# Work function, density of states near the Fermi level and surface energy for a set of films with (100) faces that contain nitrogen

Listed here are work function, density of states near the Fermi level and surface energy for 8 films with (100) faces that contain nitrogen. They were obtained from calculations with VASP 6.6.1 at the r2SCAN level.

```
crystal	crystal structure	film	work function (eV)	DOS within 0.2 eV of the Fermi level (states/eV per atom)	surface energy (J/m²)
VWN2(100)	Imm2	5.6 Å	4.585	0.66	2.853
RuWN(100)	P4/nmm	7.0 Å	4.578	0.62	2.788
Nb2CN(100)	Imm2	7.4 Å	4.027	0.65	2.870
HfTiN2(100)	C2/m	4.6 Å	3.988	0.65	3.025
Hf2TiN3(100)	P2_1/m	10.8 Å	3.942	0.39	2.675
Zr3HfN4(100)	Imm2	6.3 Å	3.853	0.51	2.536
Ti5MoN6(100)	C2/m	13.4 Å	3.240	0.44	2.834
Zr2HfTi3N6(100)	C2/m	4.7 Å	2.959	0.53	2.815
```

At the upper end of the surface energy range is HfTiN2(100) with 3.025 J/m². At the lower end is Zr3HfN4(100) with 2.536 J/m². The surface energy and the density of states near the Fermi level broadly rise together: a higher surface energy usually comes with a higher density of states near the Fermi level.

The tendency does not hold for Ti5MoN6(100) compared with RuWN(100). With a higher surface energy (2.834 J/m², against 2.788 J/m² for RuWN(100)), Ti5MoN6(100) has a lower density of states near the Fermi level, 0.44 states/eV per atom against 0.62 states/eV per atom. VWN2(100) and Ti5MoN6(100) have nearly the same surface energy (2.853 J/m² and 2.834 J/m²) but clearly different densities of states near the Fermi level (0.66 states/eV per atom and 0.44 states/eV per atom).